## Calculated surface energy and mean nearest-neighbour distance of films that contain palladium

We calculated the surface energy and mean nearest-neighbour distance of 8 films that contain palladium with MACE-MPA-0, using MACE, and list them in the following table.

```
crystal         crystal structure    film  surface energy (J/m²)  mean nearest-neighbour distance (Å)
HgPd2Pt(010)                 C2/m   7.3 Å                   1.27                               2.7384
BaPdSiGe2(100)               I4mm   6.8 Å                   0.61                               2.7085
Fe3Pd(111)             Cu3Au type   4.3 Å                   1.66                               2.5063
PdSe2(001)                   Pa-3  12.4 Å                   0.19                               2.4682
NiPdGe(001)                P4/nmm  18.9 Å                   1.19                               2.4481
CoPdGe2(001)                 P2_1  14.6 Å                   0.85                               2.4361
Co6Pd(100)                   C2/m   4.2 Å                   2.23                               2.4054
NiPdSi4(11-20)               R-3m   3.9 Å                   1.09                               2.3190
```

The values of mean nearest-neighbour distance scatter without a clear dependence on surface energy. Co6Pd(100) has the highest surface energy (2.23 J/m²) and PdSe2(001) the lowest surface energy (0.19 J/m²).